### Volume per atom, minimum optical phonon frequency and maximum zone-centre phonon frequency without LO shift in crystals that contain titanium

With MACE-MPA-0 in MACE 0.3.16, we calculate the volume per atom, minimum optical phonon frequency and maximum zone-centre phonon frequency without LO shift of 10 crystals that contain titanium and list them below.

\begin{tabular}{lrrr}
\hline
crystal & volume per atom (Å³) & min. optical phonon at Γ (cm⁻¹) & max. phonon at Γ, no LO shift (cm⁻¹) \\
\hline
TiS (NiAs type) & 14.841 & 199.23 & 340 \\
ZrTi7N8 (P2/m) & 9.909 & 130.60 & 591 \\
TiNi4PbO8 (F-43m) & 11.335 & 108.26 & 671 \\
TiGeO4 (Cmmm) & 10.212 & 107.64 & 773 \\
MgTiS3 (Cm) & 20.129 & -32.41 & 417 \\
Zr2TiPb3O9 (Pm) & 14.695 & -48.74 & 714 \\
TiWN2 (R-3m) & 9.861 & -80.11 & 463 \\
NaLaTi2O6 (Imm2) & 11.824 & -99.38 & 802 \\
SrTiO3 (I4/mcm) & 12.248 & -125.79 & 801 \\
SrTiAl2O6 (Imm2) & 10.416 & -222.01 & 796 \\
\hline
\end{tabular}

On the whole, the crystals with the higher maximum zone-centre phonon frequency without LO shift have the lower minimum optical phonon frequency. Compare TiGeO4 and TiWN2. The maximum zone-centre phonon frequency without LO shift of TiGeO4 is higher, 773 cm⁻¹ against 463 cm⁻¹, but its minimum optical phonon frequency is higher: 107.64 cm⁻¹ against -80.11 cm⁻¹.

The maximum zone-centre phonon frequency without LO shift ranges from 340 cm⁻¹ for TiS to 802 cm⁻¹ for NaLaTi2O6. Splitting the table, we find a mean maximum zone-centre phonon frequency without LO shift of 760 cm⁻¹ among the 6 crystals that contain oxygen and 453 cm⁻¹ among the remaining ones.

A negative value in this phonon table stands for an imaginary frequency, and an imaginary frequency means the structure is not stable in this form.